# Defect formation energy and density of states near the Fermi level of palladium vacancies

For 16 palladium vacancies, the defect formation energy and density of states near the Fermi level were computed at the PBEsol level with VASP 6.6.1. The results are collected in the table.

```
crystal      crystal structure                                                                 defect  defect formation energy (eV)  DOS within 0.4 eV of the Fermi level (states/eV per atom)
NiPd                   WC type                                           Pd vacancy, cell of 35 atoms                         1.641                                                       1.60
CoPd                      R-3m                                           Pd vacancy, cell of 31 atoms                         1.998                                                       1.23
Co2Pd                     Immm                                           Pd vacancy, cell of 26 atoms                         2.243                                                       1.14
Mn2PdIr                   C2/m                                           Pd vacancy, cell of 31 atoms                         2.218                                                       1.00
PdSe2                     Pa-3                                           Pd vacancy, cell of 23 atoms                         0.872                                                       0.56
CaPd2              cubic Laves                                           Pd vacancy, cell of 23 atoms                         1.891                                                       0.49
PdSb                 NiAs type                                           Pd vacancy, cell of 31 atoms                         0.162                                                       0.46
Pd2Si                   I4/mmm  Pd vacancy, +1.5% biaxial strain in the (001) plane, cell of 23 atoms                         1.104                                                       0.43
BaPd2As2                P4/mmm                                           Pd vacancy, cell of 29 atoms                         0.922                                                       0.41
ZnAl4Pd                   R-3m                                           Pd vacancy, cell of 23 atoms                         3.184                                                       0.33
AlPd                 CsCl type                                           Pd vacancy, cell of 31 atoms                         0.049                                                       0.33
NiPdSi4                   R-3m                                           Pd vacancy, cell of 23 atoms                         1.980                                                       0.32
PdPtSiGe                Pmn2_1                                           Pd vacancy, cell of 31 atoms                         1.524                                                       0.28
PdSi                      Pnma                                           Pd vacancy, cell of 31 atoms                         0.942                                                       0.27
Ni3Pd2PtSi3               Amm2                                           Pd vacancy, cell of 35 atoms                         1.811                                                       0.26
Pd6Si2Ge                 P-62m                            Pd vacancy (11-fold site), cell of 26 atoms                         1.580                                                       0.22
```

The defect formation energy ranges from 0.049 eV for the Pd vacancy in AlPd to 3.184 eV for the Pd vacancy in ZnAl4Pd. The defect formation energy and the density of states near the Fermi level do not appear to be related in any clear way here. The defect formation energy of the Pd vacancy in CoPd (1.998 eV) is nearly the same as that of the Pd vacancy in NiPdSi4 (1.980 eV), but the density of states near the Fermi level differs clearly: 1.23 states/eV per atom against 0.32 states/eV per atom. Only neutral defects are considered, and the energies are stated for exchange of atoms with the pure elements.